Below are 7 films with (11-20) faces with their ionisation energy and minimum direct gap, each calculated with PBE+D3 using VASP 6.6.1. Before these calculations, each structure was relaxed with LDA.

| crystal | crystal structure | film | ionisation energy (eV) | minimum direct gap (eV) |
|---|---|---|---|---|
| CsICl2(11-20) | R-3m | 9.0 Å | 5.61 | 2.24 |
| MgHgSe2(11-20) | P3m1 | 4.3 Å | 5.88 | 2.20 |
| Hg2TeS(11-20) | R3m | 4.3 Å | 5.12 | 1.31 |
| CdHgSeS(11-20) | R3m | 8.4 Å | 5.54 | 1.07 |
| ZnCdO2(11-20) | R3m | 10.0 Å | 5.56 | 0.71 |
| Li3Sb(11-20) | P6_3/mmc | 9.1 Å | 3.99 | 0.70 |
| Ge3C(11-20) | P3m1 | 8.9 Å | 4.58 | 0.25 |

Minimum direct gap and ionisation energy mostly rise together here. Compare Hg2TeS(11-20) and ZnCdO2(11-20): the minimum direct gap is 1.31 eV against 0.71 eV, the ionisation energy 5.12 eV against 5.56 eV, so Hg2TeS(11-20) combines a larger minimum direct gap with an ionisation energy that is lower. The ionisation energy ranges from 3.99 eV for Li3Sb(11-20) to 5.88 eV for MgHgSe2(11-20).